Calculated with RPBE in VASP 6.6.1: band gaps of 9 crystals that contain aluminium. All crystals were relaxed with PBE first. The formula alone gives the mean atomic mass. It is not an output of the calculations.

| crystal | structure | band gap (eV) | mean atomic mass (u) |
|---|---|---|---|
| HfAl4C4 | P-3m1 | 0.0 | 37.2 |
| ScAlIn2N4 | Cm | 1.2 | 44.7 |
| CaLiAlF6 | P-31c | 7.9 | 20.9 |
| InAlSb2 | R3m | 0.3 | 96.3 |
| AlP | wurtzite | 2.0 | 29.0 |
| MnAlAu2 | Heusler | 0.0 | 119.0 |
| AlAs | wurtzite | 1.8 | 51.0 |
| Sc2AlInN4 | Cm | 1.4 | 36.0 |
| AlIn3P2N2 | Imm2 | 0.0 | 57.7 |

Mostly, the mean atomic mass is lower in crystals whose band gap is larger. Against the trend, InAlSb2 has a larger band gap than HfAl4C4, 0.3 eV against 0.0 eV, and a mean atomic mass that is higher, 96.3 u against 37.2 u. Measured band gaps are usually larger than those calculated with RPBE. Calculations of this kind do not show whether all these crystals can be made. Some exist only on paper.